We begin with a table of 7 point defects in crystals that contain germanium. It shows the distance to the site's neighbours, density of states near the Fermi level and change in volume per atom of each crystal, calculated in VASP with PBE+D3(BJ).

```
crystal	crystal structure	defect	mean distance to neighbours (Å)	DOS within 0.4 eV of the Fermi level (states/eV per atom)	change in volume (%)
GeSn3C2	P3m1	12.5% N	2.28	0.246	0.84
Ge2SnPb	P-4m2	25% P	2.68	0.298	0.27
Ge2Sn	P3m1	As-doped, cell of 24 atoms	2.64	0.138	0.85
Ni11Ge2Te4	P4mm	25% S	2.20	0.648	-3.96
Ge4Sn	Imm2	6.25% As	2.54	0.149	1.31
ZrGeSeS3	P3m1	8.33% P	2.55	0.238	-1.03
GePb2C	P-4m2	25% P	2.70	0.297	-0.98
```

Of the crystals in the table, Ni11Ge2Te4 with 25% S has the highest density of states near the Fermi level, 0.648 states/eV per atom, and As-doped Ge2Sn has the lowest, 0.138 states/eV per atom. The table suggests an inverse connection between density of states near the Fermi level and change in volume per atom. Crystals with a higher density of states near the Fermi level usually show a smaller change in volume per atom. The trend does not hold for Ge2SnPb with 25% P and ZrGeSeS3 with 8.33% P. Although the density of states near the Fermi level of Ge2SnPb with 25% P is higher (0.298 states/eV per atom compared with 0.238 states/eV per atom), its change in volume per atom of 0.27 % is larger than the -1.03 % of ZrGeSeS3 with 8.33% P.